Results for crystals of space group P4mm that contain copper (density of states near the Fermi level, degree of spin polarisation near the Fermi level and maximum atomic spin moment)

The table lists 7 crystals of space group P4mm that contain copper with their density of states near the Fermi level, degree of spin polarisation near the Fermi level and maximum atomic spin moment. Every value comes from my LDA calculations in GPAW. All structures had been relaxed with PBE first, and I used them as they were.

```
crystal     DOS within 0.2 eV of the Fermi level (states/eV per atom)  degree of spin polarisation (%)  max. spin moment of an atom (μB)
MnAlInCu                                                        0.436                              1.9                             2.454
MnZnAlCu                                                        0.449                             23.7                             2.327
AlInCoCu                                                        0.511                              5.1                             0.348
CrAlInCu                                                        0.556                             14.2                             2.085
Co2Cu2SbAs                                                      0.824                              8.3                             0.128
Co3Ni4Cu3                                                       1.007                             55.4                             1.665
TiCoCuRu                                                        1.163                             48.4                             0.915
```

Of all the crystals here, Co3Ni4Cu3 has the highest degree of spin polarisation near the Fermi level, 55.4 %, and MnAlInCu the lowest degree of spin polarisation near the Fermi level, 1.9 %. Where the density of states near the Fermi level is higher, the degree of spin polarisation near the Fermi level is mostly higher as well.

Co2Cu2SbAs and MnZnAlCu don't fit the trend. Although Co2Cu2SbAs has the higher density of states near the Fermi level (0.824 states/eV per atom versus 0.449 states/eV per atom), its degree of spin polarisation near the Fermi level is lower: 8.3 % against 23.7 %. The 3 crystals that contain indium have a mean degree of spin polarisation near the Fermi level of 7.1 %. For the others it is 34.0 %.